The table below lists the Drude plasma energy, volume per atom, c-axis product of resistivity and mean free path and density of 15 crystals that contain nitrogen, all calculated with PBEsol in Quantum ESPRESSO.

```
crystal           Drude plasma energy (eV)  volume per atom (Å³)  c-axis product of resistivity and mean free path (×10⁻¹⁶ Ω m²)  density (g/cm³)
ZrHfN2 (R3m)                          5.19                  14.7                                                          12.558             8.43
NbMoN (P3m1)                          6.50                  12.7                                                           6.213             8.83
Zr2HfC2N (P3m1)                       5.21                  12.3                                                          23.946             8.98
ZrHfCN (R3m)                          6.62                  12.1                                                          10.418            10.19
Ti2SiN (R3m)                          4.79                  12.0                                                          60.791             4.76
Zr2TaC2N (P3m1)                       5.43                  11.8                                                          13.225             9.38
ZrHf2CN2 (P-3m1)                      7.25                  11.8                                                           9.936            11.44
Hf2NbCN2 (P-3m1)                      6.46                  11.4                                                          13.993            11.94
HfTaN2 (P-3m1)                        5.38                  11.2                                                          18.946            14.41
HfTiCN (R3m)                          6.16                  10.8                                                           9.301             9.74
NbN (WC type)                         1.66                  10.6                                                          74.167             8.34
Nb2MoCN2 (P3m1)                       2.38                  10.5                                                          56.876             8.48
HfTiN2 (P-6m2)                        4.34                  10.4                                                           8.278            10.17
TaMoN2 (P-6m2)                        5.41                  10.3                                                           8.116            12.32
TiN (rock salt)                       7.92                   9.3                                                           6.023             5.53
```

One trend stands out: when the Drude plasma energy is higher, the c-axis product of resistivity and mean free path is in most cases smaller. Not every pair follows it. Compare Hf2NbCN2 and HfTiN2: the Drude plasma energy of Hf2NbCN2 is 6.46 eV, that of HfTiN2 is 4.34 eV, but for the c-axis product of resistivity and mean free path we find 13.993 ×10⁻¹⁶ Ω m² for Hf2NbCN2 and 8.278 ×10⁻¹⁶ Ω m² for HfTiN2, so the c-axis product of resistivity and mean free path of Hf2NbCN2 is larger.

On average, the c-axis product of resistivity and mean free path is 37.812 ×10⁻¹⁶ Ω m² for the 4 crystals that contain niobium and 16.503 ×10⁻¹⁶ Ω m² for the remaining ones. A quick scan shows that the c-axis product of resistivity and mean free path ranges from 6.023 ×10⁻¹⁶ Ω m² for TiN up to 74.167 ×10⁻¹⁶ Ω m² for NbN.